Table of ionisation energy and minimum direct gap for single layers

Listed are 13 single layers with their ionisation energy and minimum direct gap, as calculated by HSEsol in VASP. All calculations were performed on structures relaxed with r2SCAN.

| crystal | ionisation energy (eV) | minimum direct gap (eV) |
|---|---|---|
| HfO2 | 9.10 | 6.7 |
| AlClO | 8.90 | 7.6 |
| ScTeCl | 7.61 | 3.0 |
| SnS2 | 7.43 | 2.7 |
| HfSnS4 | 7.28 | 1.8 |
| ZrS2 | 7.08 | 2.6 |
| HfS2 | 7.04 | 2.9 |
| SnSe2 | 6.64 | 1.8 |
| HfSnSe4 | 6.45 | 1.0 |
| ZrSe2 | 6.23 | 1.9 |
| HfSe2 | 6.18 | 2.2 |
| WSe2 | 5.60 | 2.0 |
| WTe2 | 5.13 | 1.4 |

A general tendency is seen: as the ionisation energy becomes higher, the minimum direct gap mostly becomes larger too. The tendency does not hold for HfSnS4 compared with HfSe2. With ionisation energy values of 7.28 eV and 6.18 eV, their minimum direct gaps are 1.8 eV and 2.2 eV, so the minimum direct gap of HfSnS4 is smaller. At the ends of the range of the minimum direct gap stand AlClO (7.6 eV) and HfSnSe4 (1.0 eV).